Calculated values of density of states near the Fermi level and formation energy for crystals of space group C2/m

The table lists the density of states near the Fermi level and formation energy of 15 crystals of space group C2/m, calculated with r2SCAN in VASP 6.6.1. The mean atomic mass was not calculated but followed directly from the formula of each crystal.

| crystal | DOS within 0.2 eV of the Fermi level (states/eV per atom) | mean atomic mass (u) | formation energy (eV/atom) |
|---|---|---|---|
| Ti3Al2Ga | 0.74 | 44.55 | -0.48 |
| Si3C2 | 0.12 | 21.66 | 0.32 |
| SrZrAl8 | 0.40 | 39.47 | -0.15 |
| Cd4Te3Se | 0.34 | 113.93 | -0.45 |
| Ta2Nb4C3 | 0.24 | 85.51 | -0.66 |
| NaLiPd6 | 1.07 | 83.56 | -0.12 |
| NbW4Mo | 0.38 | 154.04 | -0.06 |
| Ta2Nb3P5 | 0.61 | 79.55 | -0.63 |
| Na6CdSn2 | 0.08 | 54.20 | -0.24 |
| ZrHfTi2N4 | 0.39 | 52.68 | -1.95 |
| Ag3BiSe4 | 0.38 | 106.06 | -0.19 |
| Al5Ni | 0.36 | 32.27 | -0.15 |
| Cu3SbTe4 | 0.39 | 102.85 | 0.00 |
| Al5Cu4Ag | 0.20 | 49.70 | -0.19 |
| AlCuAg | 0.23 | 66.13 | -0.06 |

Within this table, the formation energy could not be predicted from the density of states near the Fermi level. Among these crystals, the density of states near the Fermi level reached its maximum of 1.07 states/eV per atom for NaLiPd6 and its minimum of 0.08 states/eV per atom for Na6CdSn2.